Density of states near the Fermi level, density and volume per atom for crystals that contain lead

For a first look at crystals that contain lead, the table shows the density of states near the Fermi level, density and volume per atom of 6 of them, as calculated with AM05 in Quantum ESPRESSO. You do not need a calculation for the mean atomic mass: it comes straight from the formula.

```
crystal,structure,DOS within 0.2 eV of the Fermi level (states/eV per atom),density (g/cm³),volume per atom (Å³),mean atomic mass (u)
HgPbSeS,P4/mmm,0.30,8.80,24.467,130
BaPbO3,cubic perovskite,0.40,8.33,15.640,79
ZnPbSeS,P4/mmm,0.22,7.09,22.469,96
CdPbSeS,P4/mmm,0.15,7.37,24.253,108
GePb,zinc blende,0.17,7.33,31.706,140
GePb3,P-4m2,0.28,7.89,36.532,174
```

The density of states near the Fermi level runs from 0.15 states/eV per atom for CdPbSeS up to 0.40 states/eV per atom for BaPbO3. There is a tendency here: a higher density of states near the Fermi level usually goes along with a higher density. Here is one case that does not fit: the density of states near the Fermi level is 0.22 states/eV per atom for ZnPbSeS and 0.15 states/eV per atom for CdPbSeS, while the density is 7.09 g/cm³ for ZnPbSeS and 7.37 g/cm³ for CdPbSeS, so ZnPbSeS has the lower density of the two.